Computed density, density of states near the Fermi level and lattice parameter a for a set of crystals of space group R3m

The following values of density, density of states near the Fermi level and lattice parameter a for 6 crystals of space group R3m are calculated, not measured. The calculations used WC as implemented in Quantum ESPRESSO.

```
crystal,density (g/cm³),DOS within 0.2 eV of the Fermi level (states/eV per atom),a (Å)
Si2GeSn,4.3,0.061,4.07
B2AsN,4.7,0.054,3.01
B2SbN,5.5,0.199,3.20
TiCrC,5.6,0.828,2.96
TiMoC,6.9,0.729,3.02
Hf2GeSn,10.4,0.494,3.60
```

The density and the density of states near the Fermi level tend to go up and down together across the table. TiCrC does not follow this pattern: its density of states near the Fermi level is higher than that of Hf2GeSn (0.828 states/eV per atom against 0.494 states/eV per atom), yet its density is lower (5.6 g/cm³ against 10.4 g/cm³). In terms of density of states near the Fermi level, TiCrC comes top with 0.828 states/eV per atom and B2AsN bottom with 0.054 states/eV per atom.